# Crystals of space group Pmmm that contain oxygen, computed effective electron mass and volume per atom

The table below lists the effective electron mass and volume per atom of 6 crystals of space group Pmmm that contain oxygen, calculated with PBEsol in VASP. The mean atomic mass is not a product of the calculations. It is fixed by the chemical formula.

| crystal | mean atomic mass (u) | electron mass (mₑ) | volume per atom (Å³) |
|---|---|---|---|
| SiGe2SnO8 | 35 | 0.247 | 9.90 |
| HfSiGeSnO8 | 44 | 0.314 | 10.62 |
| Ba4SrCdO6 | 70 | 0.436 | 18.62 |
| Ba5CdO6 | 75 | 0.440 | 19.30 |
| BaMgHfTiO6 | 48 | 0.483 | 12.77 |
| CsRbO2 | 63 | 0.608 | 23.51 |

- CsRbO2 shows the largest volume per atom, 23.51 Å³, whereas SiGe2SnO8 shows the smallest, 9.90 Å³.
- In most cases, a crystal with a larger effective electron mass also has a larger volume per atom.
- BaMgHfTiO6 and Ba4SrCdO6 run against this tendency. BaMgHfTiO6 has the larger effective electron mass of the two (0.483 mₑ against 0.436 mₑ), yet its volume per atom is smaller (12.77 Å³ against 18.62 Å³).